This table lists the band gap, volume per atom, density and formation energy of 13 crystals of space group P31m that contain nitrogen. All values were calculated with PBEsol in VASP 6.6.1.

```
crystal        band gap (eV)  volume per atom (Å³)  density (g/cm³)  formation energy (eV/atom)
Sc3Al2InN6               2.1                12.940              4.1                      -1.360
TiTaN                    0.0                12.496             10.8                      -1.297
Al5InN6                  3.0                11.177              4.1                      -1.253
Al6PN5                   3.1                11.720              3.1                      -1.247
Al9Ga2InN12              2.7                10.995              4.2                      -1.220
TaNbN                    0.0                13.147             12.1                      -1.092
Zr3Hf3C5N                0.0                12.316              9.9                      -0.981
ScAl2B3N6                3.5                 8.789              3.4                      -0.977
Ta2Nb3WC3N3              0.0                10.549             11.8                      -0.859
TaNbCN                   0.0                10.952             11.4                      -0.832
Sc2AlGa3P5N              0.2                20.036              3.4                      -0.480
Al2Ga3InAs3N3            0.0                16.938              5.3                      -0.335
YIn5N6                   0.5                15.852              6.5                      -0.290
```

TaNbN has the highest density in the table, at 12.1 g/cm³. The lowest density belongs to Al6PN5, at 3.1 g/cm³. As a rule, the band gap is smaller where the density is higher. This is a tendency, not a strict law. Al9Ga2InN12 and Sc2AlGa3P5N go against this tendency. Al9Ga2InN12 has the higher density of the two (4.2 g/cm³ against 3.4 g/cm³), yet its band gap (2.7 eV) is larger than that of Sc2AlGa3P5N (0.2 eV).